### The work function, net spin moment per atom, mean nearest-neighbour distance and surface energy of films with (001) faces that contain cobalt

The table below lists the work function, net spin moment per atom, mean nearest-neighbour distance and surface energy of 8 films with (001) faces that contain cobalt, calculated with PBE in Quantum ESPRESSO.

```
crystal	crystal structure	film	work function (eV)	net moment per atom (μB)	mean nearest-neighbour distance (Å)	surface energy (J/m²)
Fe2Co(001)	Fmmm	18.1 Å	4.81	2.36	2.44	2.472
Co(001)	Fd-3m	7.6 Å	4.39	1.80	2.34	2.418
FeCo(001)	Imma	12.1 Å	4.87	2.25	2.43	2.251
Co5Ru(001)	P2/m	12.4 Å	5.00	1.51	2.48	2.170
CoPd(001)	Fd-3m	7.5 Å	4.77	1.13	2.48	1.663
CoAs(001)	Pnma	5.9 Å	4.86	0.00	2.33	1.060
Co3Se4(001)	C2/m	16.1 Å	5.02	0.15	2.33	1.019
CoTe2(001)	Pnnm	9.8 Å	4.68	0.03	2.48	0.544
```

In most cases, a crystal with a higher surface energy also has a larger net spin moment per atom, though this should be read as a tendency rather than a strict rule. The tendency does not hold for Co(001) and FeCo(001). With a higher surface energy (2.418 J/m² against 2.251 J/m²), Co(001) still has a smaller net spin moment per atom (1.80 μB against 2.25 μB).